This table collects the maximum atomic spin moment and gap between filled and empty levels of 9 point defects in crystals that contain gallium. Each value was calculated in VASP with HSE06. Structural relaxation preceded these calculations and was performed with r2SCAN.

| crystal | crystal structure | defect | max. spin moment of an atom (μB) | gap between filled and empty levels (eV) |
|---|---|---|---|---|
| GaP | zinc blende | W-doped, cell of 32 atoms | 0.729 | 0.000 |
| GaCuHg2Se4 | I-42m | Cu-on-Ga antisite, cell of 32 atoms | 0.000 | 0.000 |
| GaInCu2O4 | Pmma | In vacancy, cell of 31 atoms | 0.337 | 0.000 |
| Ga2Ag2TeS3 | C2 | As-doped, cell of 32 atoms | 0.247 | 0.000 |
| Ga2CdSe4 | I-4 | Ge-doped, cell of 35 atoms | 0.137 | 0.587 |
| GaN | wurtzite | 2.78% Re | 0.002 | 0.655 |
| AlGa2InO6 | R3 | Pb-doped, cell of 40 atoms | 0.288 | 0.668 |
| LaGaS2O | Pbcm | P-doped, cell of 40 atoms | 0.283 | 1.028 |
| Al2GaIn3N6 | Cm | N interstitial, cell of 25 atoms | 0.403 | 1.613 |

No clear trend connects the maximum atomic spin moment with the gap between filled and empty levels among these crystals.